Crystals of space group P6_3mc compared by mean nearest-neighbour distance and density

For 10 crystals of space group P6_3mc, the mean nearest-neighbour distance and density given here were calculated with r2SCAN+D4, using VASP. Unlike the other columns, the mean atomic mass is obtained from the formula alone and not from the calculations.

```json
[
  {"crystal": "Ga2InP3", "mean nearest-neighbour distance (Å)": 2.3833, "mean atomic mass (u)": 58, "density (g/cm³)": 4.41},
  {"crystal": "GaInS2", "mean nearest-neighbour distance (Å)": 2.4290, "mean atomic mass (u)": 62, "density (g/cm³)": 4.31},
  {"crystal": "Al2TeSe", "mean nearest-neighbour distance (Å)": 2.5465, "mean atomic mass (u)": 65, "density (g/cm³)": 3.82},
  {"crystal": "Ga2InAs3", "mean nearest-neighbour distance (Å)": 2.4764, "mean atomic mass (u)": 80, "density (g/cm³)": 5.44},
  {"crystal": "BiTeI", "mean nearest-neighbour distance (Å)": 3.1212, "mean atomic mass (u)": 154, "density (g/cm³)": 6.57},
  {"crystal": "Ga2TeSe", "mean nearest-neighbour distance (Å)": 2.4978, "mean atomic mass (u)": 87, "density (g/cm³)": 5.21},
  {"crystal": "SiC", "mean nearest-neighbour distance (Å)": 1.8803, "mean atomic mass (u)": 20, "density (g/cm³)": 3.25},
  {"crystal": "Ga2SeS", "mean nearest-neighbour distance (Å)": 2.3937, "mean atomic mass (u)": 63, "density (g/cm³)": 4.50},
  {"crystal": "In2TeSe", "mean nearest-neighbour distance (Å)": 2.7447, "mean atomic mass (u)": 109, "density (g/cm³)": 5.46},
  {"crystal": "Ga2InSb3", "mean nearest-neighbour distance (Å)": 2.6810, "mean atomic mass (u)": 103, "density (g/cm³)": 5.60}
]
```

Among the crystals listed, BiTeI has the largest mean nearest-neighbour distance, at 3.1212 Å, and SiC the smallest, at 1.8803 Å. For most pairs of crystals in the table, the one with the higher mean atomic mass also has the larger mean nearest-neighbour distance. The tendency does not hold for Ga2InAs3 and Al2TeSe. With a mean atomic mass of 80 u, Ga2InAs3 exceeds Al2TeSe (65 u) in this respect, but its mean nearest-neighbour distance of 2.4764 Å is smaller than that of Al2TeSe, which is 2.5465 Å.